Table: density of states near the Fermi level, degree of spin polarisation near the Fermi level and maximum atomic spin moment of crystals of three elements

For 6 crystals of three elements, the table lists density of states near the Fermi level, degree of spin polarisation near the Fermi level and maximum atomic spin moment. These are calculated values, obtained with revTPSS in VASP. These calculations start from structures relaxed earlier with r2SCAN.

| crystal | DOS within 0.2 eV of the Fermi level (states/eV per atom) | degree of spin polarisation (%) | max. spin moment of an atom (μB) |
|---|---|---|---|
| MnCoPd6 (P4/mmm) | 0.9 | 25 | 3.97 |
| Fe4Co5Ni (P4/mmm) | 0.7 | 59 | 2.80 |
| La2NiO4 (I4/mmm) | 0.2 | 61 | 1.36 |
| Fe3Co2Ni (P-3m1) | 1.2 | 75 | 2.82 |
| NbVO4 (Cmmm) | 0.5 | 93 | 1.72 |
| LaTiO3 (P3m1) | 0.4 | 100 | 0.86 |

The density of states near the Fermi level is highest for Fe3Co2Ni, at 1.2 states/eV per atom, and lowest for La2NiO4, at 0.2 states/eV per atom. In most cases a higher density of states near the Fermi level goes with a larger maximum atomic spin moment, although there are exceptions. Fe3Co2Ni has a higher density of states near the Fermi level than MnCoPd6 (1.2 states/eV per atom against 0.9 states/eV per atom), but its maximum atomic spin moment, 2.82 μB, is smaller than that of MnCoPd6, 3.97 μB. If you take the 3 crystals that contain oxygen, their mean density of states near the Fermi level comes to 0.4 states/eV per atom, against 0.9 states/eV per atom for the remainder.